### Crystals of space group R-3: elastic constant C11 and minimum optical phonon frequency

The table lists the elastic constant C11 and minimum optical phonon frequency of 13 crystals of space group R-3. All values were calculated with CHGNet 0.3.0 in the chgnet package.

| crystal | C11 (GPa) | min. optical phonon at Γ (cm⁻¹) |
|---|---|---|
| Li2NbBiO6 | 97 | -121.35 |
| La2NiHgO6 | 114 | 78.69 |
| CrIn6O12 | 132 | -136.56 |
| La2FeBiO6 | 172 | -32.25 |
| In6MoO12 | 186 | 19.59 |
| Mn3SeO6 | 189 | 94.17 |
| Na2TaOsO6 | 197 | 61.56 |
| Na2VOsO6 | 200 | 30.85 |
| Li2TaSbO6 | 214 | -101.65 |
| Li2TaNbO6 | 221 | -46.73 |
| La2YAlO6 | 225 | 68.32 |
| Li2NbVO6 | 238 | -230.25 |
| Mn3SO6 | 280 | 104.98 |

In this table, the elastic constant C11 and the minimum optical phonon frequency show no clear relation. The elastic constant C11 ranges from 97 GPa for Li2NbBiO6 to 280 GPa for Mn3SO6.

The table lists imaginary phonon frequencies as negative numbers. Any negative entry therefore signals an imaginary mode. Such a mode tells us that the structure is not stable in this form.